The table lists the minimum direct gaps of 12 crystals that contain sodium, calculated with PBEsol in CP2K. All structures used here had first been relaxed with r2SCAN. The column for mean atomic mass follows from the formula of each crystal and does not depend on the calculations.

| crystal | mean atomic mass (u) | minimum direct gap (eV) |
|---|---|---|
| NaNbO3 (P4/mbm) | 32.8 | 1.9 |
| NaLaHf2O6 (P4/mmm) | 61.5 | 3.8 |
| Na2Ta4O11 (R-3c) | 55.6 | 3.7 |
| KNaNb2O6 (R3m) | 34.4 | 2.3 |
| NaHf2BiO6 (P4/mmm) | 68.5 | 2.7 |
| NaAsNF (R3m) | 32.7 | 2.1 |
| NaScHfTiO6 (F-43m) | 39.0 | 1.1 |
| NaLiTa2S6 (Amm2) | 58.4 | 1.6 |
| NaCoO2 (R-3m) | 28.5 | 0.9 |
| NaAuC2N2 (R-3) | 45.3 | 1.2 |
| Na2TaNbO6 (Fm-3m) | 41.6 | 1.9 |
| NaLiMg2F6 (Amm2) | 19.3 | 7.0 |

The largest minimum direct gap belongs to NaLiMg2F6, at 7.0 eV, while NaCoO2 has the smallest, at 0.9 eV. In this table, the minimum direct gap and the mean atomic mass show no clear relation. Not all of these crystals are known to be makeable, since some exist only on paper, and calculations of this kind do not settle the question.